**Calculated density of states near the Fermi level and lattice parameter b of crystals of space group P2/m that contain sulfur**

The table below lists the density of states near the Fermi level and lattice parameter b of 8 crystals of space group P2/m that contain sulfur, calculated with optB88-vdW in SIESTA. The column for mean atomic mass is derived from the chemical formulae rather than from the calculations.

| crystal | DOS within 0.2 eV of the Fermi level (states/eV per atom) | b (Å) | mean atomic mass (u) |
|---|---|---|---|
| ScNbS4 | 0.14 | 3.546 | 44 |
| TiSnS4 | 0.21 | 3.582 | 49 |
| MoSnS4 | 0.39 | 3.491 | 57 |
| GeSeS | 0.17 | 3.596 | 61 |
| TiSnSe2S2 | 0.29 | 3.650 | 65 |
| ReSnS4 | 0.67 | 3.440 | 72 |
| PtReS4 | 0.57 | 3.375 | 85 |
| WSnSe2S2 | 0.39 | 3.502 | 87 |

For most pairs of crystals in the table, the one with the higher density of states near the Fermi level has the smaller lattice parameter b. One departure from the trend concerns TiSnSe2S2 and ScNbS4. With 0.29 states/eV per atom against 0.14 states/eV per atom, TiSnSe2S2 has the higher density of states near the Fermi level, but its lattice parameter b (3.650 Å) is larger than that of ScNbS4 (3.546 Å).